The density, formation energy and mean nearest-neighbour distance listed here for 19 crystals of two elements are calculated values (PBE, CP2K). The mean atomic mass is taken from the formula, not computed.

```
crystal,structure,density (g/cm³),formation energy (eV/atom),mean atomic mass (u),mean nearest-neighbour distance (Å)
Nb2O5,Pmmn,4.3,-2.6206,37.97,1.87
Ge2O3,P2_1/c,5.6,-1.2601,38.65,1.93
CO2,R32,2.6,-0.7199,14.67,1.40
IrO2,Pa-3,12.6,-0.7135,74.74,2.01
NbIr,P4/mmm,14.7,-0.4970,142.56,2.82
Sr4Pb3,I-43d,5.7,-0.4152,138.87,3.49
MnPd,CsCl type,8.7,-0.3409,80.68,2.71
InPt3,Cu3Au type,17.5,-0.3391,175.01,2.87
Nb3Al5,Pmmm,5.2,-0.3226,51.70,2.77
BaAl4,I4/mmm,3.4,-0.2580,49.05,2.88
Nb4Se3,R-3m,7.6,-0.2255,86.93,2.68
VC,WC type,5.6,-0.1515,31.48,2.12
Li3Zn,I4/mmm,2.2,-0.1091,21.55,2.82
Si9Ge5,R3m,3.4,0.0300,43.99,2.40
Ge7Sn,Amm2,5.1,0.0361,78.39,2.52
W7Mo,P-4m2,17.7,0.0940,172.85,2.61
Si3Sn,Fmm2,3.3,0.2120,50.74,2.43
NbAg,Cmmm,9.3,0.2552,100.39,2.74
NbW3,R-3m,15.8,0.4799,161.11,2.78
```

- Crystals with a higher density tend to have a higher mean atomic mass.
- An exception: VC has a higher density than Si3Sn (5.6 g/cm³ against 3.3 g/cm³), yet its mean atomic mass is lower (31.48 u against 50.74 u).
- Volume per atom: 25.3 Å³ for Si3Sn, 9.4 Å³ for VC. This difference is why Si3Sn is the less dense crystal, although its atoms are heavier.
- A further exception is IrO2 compared with Sr4Pb3. The density of IrO2 (12.6 g/cm³) is higher than that of Sr4Pb3 (5.7 g/cm³), but its mean atomic mass (74.74 u) is lower than that of Sr4Pb3 (138.87 u).
- The lower density of Sr4Pb3 despite its heavier atoms comes from the room they occupy: 40.2 Å³ per atom, against 9.9 Å³ for IrO2.
- The density ranges from 2.2 g/cm³ for Li3Zn to 17.7 g/cm³ for W7Mo.